**Silicon-doped crystals: substitution energy and density of states near the Fermi level**

Calculated values of substitution energy and density of states near the Fermi level are reported here for 7 silicon-doped crystals. All calculations used PBE as implemented in GPAW.

| crystal | crystal structure | defect | substitution energy (eV) | DOS within 0.4 eV of the Fermi level (states/eV per atom) |
|---|---|---|---|---|
| Cr2Al | I4/mmm | Si-doped, cell of 27 atoms | −0.36 | 0.791 |
| GaRu3 | P6_3/mmc | Si-doped, cell of 24 atoms | −0.45 | 1.310 |
| GaAlAs2 | P4/mmm | Si-doped, cell of 32 atoms | 0.79 | 0.467 |
| Ta3Al5 | P4/mmm | Si-doped, cell of 32 atoms | 0.36 | 0.458 |
| YAl2Ge2 | P-3m1 | Si-doped, cell of 30 atoms | 0.06 | 0.314 |
| VAl3 | I4/mmm | Si-doped, cell of 36 atoms | 0.15 | 0.307 |
| In2Te2S | Cm | Si-doped, cell of 30 atoms | 1.19 | 0.169 |

The data show a tendency for density of states near the Fermi level to decrease as substitution energy increases: entries with a higher substitution energy mostly have a lower density of states near the Fermi level. Compared with Si-doped YAl2Ge2, Si-doped GaAlAs2 has a higher substitution energy (0.79 eV against 0.06 eV) but a higher density of states near the Fermi level (0.467 states/eV per atom against 0.314 states/eV per atom), contrary to the tendency. The highest substitution energy in the table belongs to Si-doped In2Te2S (1.19 eV), the lowest to Si-doped GaRu3 (−0.45 eV).